Using GPAW 26.7.0, the Drude plasma energy and volume per atom were calculated at the PBEsol level for 6 crystals of two elements, and the values are summarised in the following table.

```
crystal  structure  Drude plasma energy (eV)  volume per atom (Å³)
Al5Cu         P2/m                     9.450                 15.30
AlCu          Pmmn                     6.766                 13.29
MoP        WC type                     5.545                 14.16
CaLa        P4/mmm                     3.852                 37.07
Al2Mo       P4/mmm                     3.831                 18.74
Rb3Na        Fm-3m                     3.098                 70.12
```

The Drude plasma energy broadly decreases as the volume per atom increases across the table. The comparison of Al5Cu with AlCu runs counter to this trend. Although Al5Cu has the larger volume per atom of the two (15.30 Å³ against 13.29 Å³), its Drude plasma energy is higher (9.450 eV against 6.766 eV).